**Minimum direct gap and volume per atom across crystals that contain chlorine**

For 8 crystals that contain chlorine, the minimum direct gap and volume per atom were calculated with rVV10, using the unnamed code. The results are collected in the table that follows.

```
crystal         structure  minimum direct gap (eV)  volume per atom (Å³)
BeCl2                Ibam                    6.414                 21.64
C5Cl4              P2_1/c                    2.074                 17.75
ScCl3                 R-3                    3.686                 25.67
CaCl2O4              Ccce                    2.307                 14.56
Ge4NClF4               Cm                    2.499                 20.18
PdH12C12N2Cl4         P-1                    1.214                 11.49
ZnH14C14N2Cl2O        P-1                    1.867                 10.58
AlCl3                 R-3                    5.116                 22.35
```

Crystals with a larger volume per atom tend, on the whole, to have a larger minimum direct gap as well. The trend fails for ScCl3 against BeCl2: ScCl3 leads in volume per atom (25.67 Å³ against 21.64 Å³), but its minimum direct gap is smaller (3.686 eV against 6.414 eV). Averaged over the 3 crystals that contain carbon, the minimum direct gap is 1.718 eV. For the remainder, the average is 4.004 eV.